What you see in the table are the band gaps of 8 crystals of space group P6_3/mmc, calculated with PBE using CP2K 2026.2. We took the structures as relaxed with r2SCAN and did not relax them again. The mean atomic mass is not a calculated result. It follows directly from the formula.

| crystal | band gap (eV) | mean atomic mass (u) |
|---|---|---|
| Ti3SiC2 | 0.000 | 32.6 |
| Hf2Ti2AlN3 | 0.000 | 65.2 |
| Nb4SiC3 | 0.000 | 54.5 |
| Zr4Al3C6 | 0.000 | 39.8 |
| K3Sb | 0.455 | 59.8 |
| Cs3CuS | 1.644 | 98.9 |
| Cs3AgS | 1.659 | 107.7 |
| Cs3AuS | 1.797 | 125.6 |

In the series Cs3CuS 1.644 eV, Cs3AgS 1.659 eV, Cs3AuS 1.797 eV we swap one element for the next one down its group, and each swap raises the band gap. As a rough pattern, crystals with a higher mean atomic mass also tend to have a larger band gap, though not every pair follows it. Not every pair fits. For Hf2Ti2AlN3 the mean atomic mass is 65.2 u and for K3Sb it is 59.8 u, so Hf2Ti2AlN3 is ahead there. Its band gap, however, is smaller: 0.000 eV for Hf2Ti2AlN3, 0.455 eV for K3Sb.